# Table of entropy at 298 K and Debye temperature for crystals of three elements

Here we compare 6 crystals of three elements. We calculate their entropy at 298 K and Debye temperature with PBEsol, using VASP. The column of mean atomic mass needs no calculation. We read it off the formula.

<table>
<tr><th>crystal</th><th>structure</th><th>mean atomic mass (u)</th><th>entropy at 298 K (J/(K·mol of atoms))</th><th>elastic Debye temperature (K)</th></tr>
<tr><td>HfSiC2</td><td>P3m1</td><td>57.6</td><td>17.12</td><td>414.34</td></tr>
<tr><td>NaNbS2</td><td>P6_3/mmc</td><td>45.0</td><td>24.12</td><td>447.41</td></tr>
<tr><td>LiPd2Si</td><td>Heusler</td><td>62.0</td><td>28.66</td><td>345.36</td></tr>
<tr><td>YScS2</td><td>P4/mmm</td><td>49.5</td><td>28.95</td><td>428.98</td></tr>
<tr><td>In4SbN3</td><td>P-43m</td><td>77.9</td><td>31.17</td><td>237.40</td></tr>
<tr><td>Ga3Sb2As</td><td>I-4m2</td><td>87.9</td><td>37.10</td><td>271.27</td></tr>
</table>

NaNbS2 has the highest Debye temperature in the table, 447.41 K, and In4SbN3 has the lowest Debye temperature, 237.40 K. Where the mean atomic mass is higher, the Debye temperature tends to be lower. Ga3Sb2As and In4SbN3 break the tendency. The mean atomic mass is higher for Ga3Sb2As (87.9 u, against 77.9 u), while the Debye temperature is higher for Ga3Sb2As (271.27 K, against 237.40 K).